Point defects in crystals that contain selenium: change in volume per atom and distance to the site's neighbours

The table lists change in volume per atom and distance to the site's neighbours for 9 point defects in crystals that contain selenium, calculated with r2SCAN+D3(BJ) in VASP.

| crystal | crystal structure | defect | change in volume (%) | mean distance to neighbours (Å) |
|---|---|---|---|---|
| HfSe2 | CdI2 type | As-doped, cell of 27 atoms | −1.7 | 2.63 |
| Hf2Se3S | P3m1 | P-doped, cell of 24 atoms | −1.3 | 2.54 |
| BiSbTe2Se | P2/m | 25% I | 3.2 | 3.24 |
| W3MoSe6S2 | P3m1 | 25% Br | 1.4 | 2.69 |
| WSeS | P6_3mc | N-doped, cell of 24 atoms | −1.2 | 2.01 |
| Ta2Se3S | P3m1 | I-doped, cell of 24 atoms | 2.3 | 2.86 |
| InSe | P-6m2 | 25% Re | −9.9 | 2.41 |
| Sb2Se3 | Pnma | I-doped, cell of 40 atoms | 2.1 | 3.16 |
| Pt2SnSe6 | P-3m1 | 16.7% Sb | 3.7 | 3.02 |

On the whole, change in volume per atom and distance to the site's neighbours rise together in this table: where the change in volume per atom is larger, the distance to the site's neighbours is mostly larger too. The comparison of N-doped WSeS with As-doped HfSe2 runs against the tendency: the change in volume per atom of N-doped WSeS is larger (−1.2 % against −1.7 %), whereas its distance to the site's neighbours is smaller (2.01 Å against 2.63 Å).